Density of states near the Fermi level and volume per atom of crystals that contain lanthanum, calculated values

Calculated density of states near the Fermi level and volume per atom of 9 crystals that contain lanthanum are collected in the table. All values were obtained with r2SCAN in VASP.

```
crystal                    DOS within 0.2 eV of the Fermi level (states/eV per atom)  volume per atom (Å³)
Sr2LaHfO6 (Fm-3m)                                                                0.7                  16.2
La2MgTlAg4 (P4/mmm)                                                              0.7                  23.7
La2Cd3Pt3 (Amm2)                                                                 0.6                  22.9
LaGe2 (P6/mmm)                                                                   0.7                  24.2
LaPd2Ge2 (I4/mmm)                                                                0.5                  19.5
LaI2 (fluorite)                                                                  1.9                  40.2
LaFeO3 (cubic perovskite)                                                        0.3                  11.8
La2MgCdAg4 (P4/mmm)                                                              0.9                  23.5
LaPtSn (half-Heusler)                                                            1.9                  27.0
```

Crystals with a larger volume per atom tend to have a higher density of states near the Fermi level as well. The trend does not hold for La2Cd3Pt3 and Sr2LaHfO6. Although the volume per atom of La2Cd3Pt3 is larger (22.9 Å³ compared with 16.2 Å³), its density of states near the Fermi level is lower, at 0.6 states/eV per atom against 0.7 states/eV per atom. LaGe2 and La2MgCdAg4 likewise do not follow the tendency. The volume per atom is larger for LaGe2 (24.2 Å³) than for La2MgCdAg4 (23.5 Å³), whereas the density of states near the Fermi level is lower for LaGe2 (0.7 states/eV per atom) than for La2MgCdAg4 (0.9 states/eV per atom). LaI2 has the largest volume per atom in the table, and LaFeO3 has the smallest volume per atom.